# Computed net spin moment per atom and density of states near the Fermi level for crystals that contain ruthenium

The table that follows reports the net spin moment per atom and density of states near the Fermi level of 13 crystals that contain ruthenium, each calculated with PBE in FLEUR. All structures had previously been relaxed with PBEsol, a different method from the one used for the properties.

```
crystal,structure,net moment per atom (μB),DOS within 0.2 eV of the Fermi level (states/eV per atom)
Ba2TaRuO6,P4/mmm,0.10,0.30
Sr2HfRuO6,I4/m,0.20,0.27
Sr2RuSnO6,I4/m,0.20,0.49
CoIr2Ru3,P-3m1,0.21,1.06
CaRuO3,cubic perovskite,0.34,0.48
SrRuO3,P4/mbm,0.34,0.45
Co2IrRu,P4/mmm,0.44,1.23
FeNiRu2,C2/m,0.53,1.15
CoRu,P3m1,0.55,1.08
LaGdRu4Si4,Cmmm,0.71,0.52
Co2Rh2Ru,I4/mmm,0.72,1.15
Co4NiCu2Ru,P2/m,0.93,1.21
CoRu,Cmmm,1.09,1.53
```

Crystals with a larger net spin moment per atom tend to have a higher density of states near the Fermi level as well. An exception is LaGdRu4Si4: its net spin moment per atom is larger than that of Co2IrRu (0.71 μB against 0.44 μB), yet its density of states near the Fermi level is lower (0.52 states/eV per atom against 1.23 states/eV per atom). LaGdRu4Si4 and Co2Rh2Ru have nearly the same net spin moment per atom (0.71 μB and 0.72 μB), but their density of states near the Fermi level differs clearly, at 0.52 states/eV per atom and 1.15 states/eV per atom. Among these crystals, CoRu (Cmmm) has the highest density of states near the Fermi level at 1.53 states/eV per atom, while Sr2HfRuO6 has the lowest at 0.27 states/eV per atom.